We begin with a table of 12 single layers and their mean nearest-neighbour distance and energy above the bulk. The values come from calculations with PBEsol+D3(BJ), carried out in SIESTA 5.4.2.

```
crystal      mean nearest-neighbour distance (Å)  energy above the bulk (J/m²)
Bi2Te3                                      3.08                         0.818
Bi3SbTe6                                    3.04                         0.814
BiSbTe3                                     3.04                         0.795
Bi2Se3                                      2.89                         0.760
BiSbSe3                                     2.86                         0.708
Sb2As2Te5Se                                 2.85                         0.839
InTe                                        2.80                         0.552
In4TeSe2S                                   2.63                         0.480
SnSeS                                       2.63                         0.631
Ga2In2TeSe3                                 2.54                         0.490
ZnCdCl4                                     2.51                         0.329
Zn2PBr                                      2.35                         0.505
```

- Among the crystals in the table, Sb2As2Te5Se has the highest energy above the bulk (0.839 J/m²), and ZnCdCl4 has the lowest energy above the bulk (0.329 J/m²).
- If we compare the mean nearest-neighbour distance with the energy above the bulk, we see a general tendency for a larger mean nearest-neighbour distance to come with a higher energy above the bulk.
- The tendency is not without exceptions. Compare BiSbTe3 with Sb2As2Te5Se: the mean nearest-neighbour distance of BiSbTe3, 3.04 Å, is larger than the 2.85 Å of Sb2As2Te5Se, and yet the energy above the bulk of BiSbTe3, 0.795 J/m², is lower than that of Sb2As2Te5Se, 0.839 J/m².
- The 5 crystals that contain bismuth have a mean energy above the bulk of 0.779 J/m², while the others average 0.547 J/m².